Density and volume per atom for a set of crystals of space group P4/mmm that contain cobalt

For 11 crystals of space group P4/mmm that contain cobalt, the density and volume per atom given here were calculated with PBEsol, using the unnamed code. The mean atomic mass follows from the formula, so it is not a calculated result.

```
crystal    density (g/cm³)  mean atomic mass (u)  volume per atom (Å³)
Fe5Co4Pt              10.3                  71.0                  11.5
TiCoF6                 3.2                  27.6                  14.5
ZnCoPb2S4              5.8                  83.4                  24.0
Mn2CoPt               13.0                  91.0                  11.6
Fe7Co4Ni3              8.7                  57.3                  11.0
Fe2CoNi                8.8                  57.3                  10.8
Ti3Co2Cu               6.9                  54.2                  13.1
MnFe5Co4               8.7                  57.0                  10.9
NbCoSi2                6.7                  52.0                  12.9
MnAl2Co                5.9                  42.0                  11.8
Fe5Co4Ni               8.7                  57.4                  11.0
```

Taken as a whole, the table shows a tendency for the density to be lower in crystals whose volume per atom is larger. For Mn2CoPt (volume per atom 11.6 Å³, density 13.0 g/cm³) and MnFe5Co4 (volume per atom 10.9 Å³, density 8.7 g/cm³), the tendency fails: the larger volume per atom belongs to Mn2CoPt, yet its density is higher. Although Mn2CoPt has the larger volume per atom, it is the denser of the two because its atoms are heavier on average, 91.0 u against 57.0 u for MnFe5Co4. Density is the mean atomic mass divided by the volume per atom, so this difference in mass accounts for the result. Mn2CoPt and MnAl2Co differ little in volume per atom (11.6 Å³ and 11.8 Å³) but clearly in density (13.0 g/cm³ and 5.9 g/cm³).